Table of refractive index, maximum zone-centre phonon frequency without LO shift and band gap for crystals that contain magnesium

I calculated the refractive index, maximum zone-centre phonon frequency without LO shift and band gap of 9 crystals that contain magnesium with PBEsol, using VASP 6.6.1, and put the results in the table below. Keep in mind that these calculations say nothing about whether every crystal here can be made. Some are only hypothetical.

| crystal | long-wavelength refractive index | max. phonon at Γ, no LO shift (cm⁻¹) | band gap (eV) |
|---|---|---|---|
| Mg3Zn2CdSe3S3 (P31m) | 2.358 | 342 | 1.73 |
| MgZnTeSe (P3m1) | 2.568 | 274 | 1.59 |
| Mg3SeS2 (P-6m2) | 2.459 | 376 | 1.94 |
| MgCdTe2 (I-42d) | 2.624 | 256 | 1.50 |
| Mg4TiSnO8 (P2/m) | 1.999 | 698 | 2.79 |
| Mg2SO (P4/mmm) | 2.138 | 483 | 3.12 |
| MgZn4S5 (I-4) | 2.368 | 360 | 2.32 |
| MgAlGaSe4 (I-4) | 2.494 | 364 | 2.22 |
| BaSrMgTeO6 (F-43m) | 1.980 | 747 | 2.27 |

Crystals with a higher maximum zone-centre phonon frequency without LO shift mostly have a lower refractive index, though not in every case. One case that doesn't fit is Mg3SeS2 compared with Mg3Zn2CdSe3S3. The maximum zone-centre phonon frequency without LO shift of Mg3SeS2 is 376 cm⁻¹ and that of Mg3Zn2CdSe3S3 is 342 cm⁻¹, but the refractive index of Mg3SeS2 (2.459) is higher than the 2.358 of Mg3Zn2CdSe3S3. Of all the entries, MgCdTe2 comes out with the highest refractive index (2.624), while the lowest refractive index belongs to BaSrMgTeO6 (1.980).